# Computed Young's modulus, volume per atom, longitudinal speed of sound and bulk modulus for a set of crystals of space group Pm

Here the Young's modulus, volume per atom, longitudinal speed of sound and bulk modulus of 13 crystals of space group Pm are shown. Each value was calculated in SevenNet, with SevenNet-0+D3(BJ) as the method. Whether all of these crystals can be made is not shown by calculations of this kind, and some of them exist only on paper.

| crystal | Young's modulus (GPa) | volume per atom (Å³) | longitudinal speed of sound (km/s) | bulk modulus (GPa) |
|---|---|---|---|---|
| Al3GaB2P6 | 95.1 | 16.97 | 7.10 | 100.1 |
| CaHfTiPbO6 | 126.2 | 13.24 | 4.97 | 112.6 |
| MgZnSn2O6 | 117.1 | 11.97 | 6.02 | 156.2 |
| MgCdHg2Te4 | 21.5 | 34.57 | 2.79 | 38.7 |
| Bi4S4I3Cl | 24.1 | 28.77 | 2.28 | 22.3 |
| Li8Ge2SO7 | 94.3 | 10.50 | 6.32 | 71.9 |
| MgHg3O4 | 29.9 | 16.29 | 3.51 | 94.8 |
| AlGaBP3 | 94.0 | 16.93 | 6.64 | 97.8 |
| Ga2BP3 | 89.2 | 16.76 | 5.82 | 91.5 |
| MgCd2HgTe4 | 23.2 | 34.45 | 2.92 | 38.4 |
| AlGa3B2P6 | 91.6 | 16.84 | 6.20 | 94.4 |
| Na2AsPH8O10 | 41.6 | 9.94 | 4.85 | 35.9 |
| Al4SnPbO8 | 85.2 | 14.22 | 4.77 | 62.0 |

- A higher longitudinal speed of sound mostly goes with a higher Young's modulus in this table, but not in every case.
- An exception to this tendency is formed by AlGaBP3 and CaHfTiPbO6. The longitudinal speed of sound of AlGaBP3 is higher (6.64 km/s against 4.97 km/s), yet its Young's modulus (94.0 GPa) is lower than that of CaHfTiPbO6 (126.2 GPa).
- The longitudinal speed of sound of Na2AsPH8O10 (4.85 km/s) is close to that of Al4SnPbO8 (4.77 km/s). Their Young's modulus, however, differs clearly, with 41.6 GPa for Na2AsPH8O10 against 85.2 GPa for Al4SnPbO8.
- For Al3GaB2P6, the longitudinal speed of sound is highest in the table, at 7.10 km/s. For Bi4S4I3Cl, it is lowest, at 2.28 km/s.
- When the mean longitudinal speed of sound is taken separately, 3.07 km/s is obtained for the 3 crystals that contain mercury and 5.50 km/s for the others.